### Elastic constant C13 and shear modulus of crystals that contain indium

Here we look at 14 crystals that contain indium. For each one, the elastic constant C13 and shear modulus were calculated with LDA, using CP2K 2026.2.

\begin{tabular}{lrr}
\hline
crystal & C13 (GPa) & shear modulus (GPa) \\
\hline
GaInN2 (P3m1) & 99 & 74.52 \\
InN (wurtzite) & 95 & 56.37 \\
In2SbP (R-3m) & 53 & 26.39 \\
GaIn2As2P (I-4m2) & 51 & 34.60 \\
InBAsN (P3m1) & 50 & 70.07 \\
InAgSe2 (P3m1) & 42 & 10.78 \\
InBSbN (P3m1) & 39 & 51.11 \\
GaInSb2 (P-4m2) & 38 & 26.78 \\
AlInAs2 (R3m) & 36 & 34.34 \\
Al2InSbAs2 (P3m1) & 34 & 31.08 \\
AlIn3Sb3P (R3m) & 30 & 26.33 \\
In2Se2S (P-3m1) & 18 & 14.89 \\
InSe (P6\_3/mmc) & 13 & 14.58 \\
GaInSe2 (P-3m1) & 12 & 16.13 \\
\hline
\end{tabular}

Of the crystals in the table, GaInN2 has the highest shear modulus, at 74.52 GPa, and InAgSe2 has the lowest, at 10.78 GPa. As a rule, crystals with a higher shear modulus also have a higher elastic constant C13, though there are exceptions.

Compared with In2SbP, InBSbN has the higher shear modulus (51.11 GPa against 26.39 GPa), yet its elastic constant C13 of 39 GPa is lower than the 53 GPa of In2SbP. The same thing happens with Al2InSbAs2 and InAgSe2. Although Al2InSbAs2 has a higher shear modulus than InAgSe2 (31.08 GPa versus 10.78 GPa), its elastic constant C13 is lower (34 GPa versus 42 GPa). Splitting the table in two is useful here: the 4 crystals that contain nitrogen average 63.02 GPa in shear modulus, and the others average 23.59 GPa.